### Oxygen-doped crystals and their substitution energy, density of states near the Fermi level and change in volume per atom

Each row of the table is one of 18 oxygen-doped crystals. The columns give the substitution energy, density of states near the Fermi level and change in volume per atom from PBEsol calculations. VASP was used for all of them.

| crystal | crystal structure | defect | substitution energy (eV) | DOS within 0.4 eV of the Fermi level (states/eV per atom) | change in volume (%) |
|---|---|---|---|---|---|
| TiH2 | fluorite | O-doped, cell of 24 atoms | -3.3 | 0.442 | 3.3 |
| TaW3C4 | Pmm2 | O-doped, cell of 32 atoms | -3.2 | 0.239 | -0.2 |
| AlGaPN | Pm | O-doped, cell of 32 atoms | -2.3 | 0.089 | 3.0 |
| Cu2NF | P-4m2 | O-doped, cell of 32 atoms | -2.2 | 0.397 | 0.7 |
| Zr3CN | R3c | O-doped, cell of 30 atoms | -1.9 | 0.586 | -0.1 |
| Zr3HfCN3 | R3m | O-doped, cell of 32 atoms | -1.6 | 0.271 | 0.1 |
| ZrHf3C2N2 | I4/mmm | O-doped, cell of 32 atoms | -1.5 | 0.222 | 0.1 |
| Ti3Nb2N5 | C2/m | O-doped, cell of 30 atoms | -1.5 | 0.420 | 0.4 |
| Zr2HfCN2 | P3m1 | O-doped, cell of 24 atoms | -1.4 | 0.287 | 0.1 |
| Ti2N | I4_1/amd | O-doped, cell of 30 atoms | -1.4 | 0.478 | -0.2 |
| ZrHf2TiN4 | Pmmm | O-doped, cell of 32 atoms | -1.3 | 0.338 | 0.1 |
| ZrHf3N4 | Pm-3m | O-doped, cell of 32 atoms | -1.0 | 0.295 | 0.1 |
| TaNb3N4 | Cm | O-doped, cell of 24 atoms | -0.9 | 0.130 | 0.1 |
| TaMoN2 | P-3m1 | O-doped, cell of 36 atoms | -0.8 | 0.397 | 0.1 |
| TiMoN2 | P-6m2 | O-doped, cell of 36 atoms | -0.8 | 0.527 | 0.3 |
| TaMoN | P4/nmm | O-doped, cell of 24 atoms | -0.7 | 0.292 | 0.2 |
| NbMoB4 | Pmmm | O-doped, cell of 24 atoms | 0.2 | 0.370 | 1.7 |
| CrB | Cmcm | O-doped, cell of 24 atoms | 0.7 | 0.681 | 1.3 |

There is no clear tendency linking the substitution energy to the density of states near the Fermi level here. Split the table into two groups. The 4 crystals that contain molybdenum average -0.5 eV in substitution energy. The rest average -1.6 eV.